### Crystals that contain copper and their density of states near the Fermi level and volume per atom

Using VASP at the PBEsol level, we obtain the density of states near the Fermi level and volume per atom for 16 crystals that contain copper. The table below summarizes them.

| crystal | structure | DOS within 0.2 eV of the Fermi level (states/eV per atom) | volume per atom (Å³) |
|---|---|---|---|
| CuAsO2 | P4mm | 0.3 | 11.8 |
| CuPd3Sn4 | P-3m1 | 0.4 | 19.3 |
| InCu | WC type | 0.3 | 17.2 |
| MgCuGeSnO6 | R3 | 0.4 | 10.5 |
| Nb4Cu3Ir | P4/mmm | 0.8 | 14.8 |
| Al2Ni2CuRu | P-4m2 | 0.8 | 14.7 |
| AlCuPtRu2 | I4mm | 1.0 | 13.3 |
| MgGaCu2 | I-4m2 | 0.3 | 13.9 |
| Cs2CuF6 | Fm-3m | 0.6 | 19.3 |
| InCu2AuSn2 | I4mm | 0.4 | 19.1 |
| Al3CuPtRh | P4mm | 0.4 | 13.5 |
| Al5Cu2IrRu | Pmm2 | 0.7 | 16.1 |
| Cu3BiTe4 | I-42m | 0.6 | 27.9 |
| Li4AlCu2Ag | R-3m | 0.4 | 13.5 |
| Cs2InCuBr6 | P4/mmm | 0.1 | 30.9 |
| Al6Cu2Ru | P-3m1 | 0.4 | 16.0 |

Knowing the density of states near the Fermi level of a crystal in this table tells little about its volume per atom. The volume per atom spans a range from 10.5 Å³ for MgCuGeSnO6 to 30.9 Å³ for Cs2InCuBr6.